The density, product of resistivity and mean free path and Drude plasma energy of 8 crystals that contain aluminium were calculated with PBE in VASP, and the results are collected in the following table.

| crystal | structure | density (g/cm³) | resistivity × mean free path (×10⁻¹⁶ Ω m²) | Drude plasma energy (eV) |
|---|---|---|---|---|
| Al3Ag | P4/mmm | 4.67 | 7.5 | 9.43 |
| Al2CuPt | Cm | 9.04 | 13.2 | 5.93 |
| NbAl | I4_1/amd | 5.88 | 13.2 | 4.21 |
| Al2NiCu | Imm2 | 5.57 | 9.4 | 6.41 |
| Al3Os2 | I4/mmm | 10.98 | 15.7 | 4.28 |
| Al2SbP | R-3m | 4.31 | 11.2 | 6.54 |
| AlNi2Se2 | I4/mmm | 5.67 | 10.7 | 4.16 |
| Al3Cu2 | P-3m1 | 4.61 | 12.5 | 6.22 |

As a rule, though not without exceptions, a higher Drude plasma energy goes together with a lower density in this table. One exception is Al2CuPt compared with AlNi2Se2. Its Drude plasma energy of 5.93 eV exceeds the 4.16 eV of AlNi2Se2, while its density of 9.04 g/cm³ is higher than the 5.67 g/cm³ of AlNi2Se2.